We calculated the mean nearest-neighbour distance and density of states near the Fermi level of 16 crystals of four elements using PBEsol as implemented in VASP. The table below collects the values.

```
crystal     structure  mean nearest-neighbour distance (Å)  DOS within 0.2 eV of the Fermi level (states/eV per atom)
SrMnPbBi       I4/mmm                               3.0390                                                      0.894
Ta2NbPN2           Pm                               2.1388                                                      0.241
NiPd2WSi2        P3m1                               2.5228                                                      0.636
Hf2NbW2N5          Cm                               2.1568                                                      0.299
Co4NiRuGe4     P4/mmm                               2.4564                                                      0.919
CoNiSiS4           Cm                               2.1958                                                      0.472
ZrHfCrN3         P3m1                               2.1560                                                      0.323
ScTaGa2As2       F222                               2.6673                                                      0.389
SrGdCuO4         I4mm                               2.0602                                                      0.270
TiTaWMo          Pmmn                               2.6905                                                      0.990
InRePb2O6       Fm-3m                               2.1518                                                      0.348
YMg2SbC        P4/mmm                               2.4425                                                      0.120
MnNiPtGe        F-43m                               2.5855                                                      0.614
ZrNbPd2Si4         Pm                               2.5015                                                      0.392
LuPb2AsSe6     P4/mmm                               2.7025                                                      0.649
AlFeBi2O6      P4/mmm                               2.0368                                                      0.307
```

Where the mean nearest-neighbour distance was larger, the density of states near the Fermi level was usually higher too. Not every pair followed this tendency. ScTaGa2As2 had the larger mean nearest-neighbour distance (2.6673 Å against 2.4564 Å for Co4NiRuGe4), yet its density of states near the Fermi level was lower: 0.389 states/eV per atom against 0.919 states/eV per atom. The comparison of YMg2SbC with InRePb2O6 turned up a further case. The mean nearest-neighbour distance of YMg2SbC was larger (2.4425 Å versus 2.1518 Å), and yet the density of states near the Fermi level of YMg2SbC was lower (0.120 states/eV per atom versus 0.348 states/eV per atom). The mean density of states near the Fermi level was 0.288 states/eV per atom for the 3 crystals that contain nitrogen and 0.538 states/eV per atom for the remainder. The mean nearest-neighbour distance hardly separated ScTaGa2As2 from TiTaWMo (2.6673 Å against 2.6905 Å). The density of states near the Fermi level did, at 0.389 states/eV per atom against 0.990 states/eV per atom.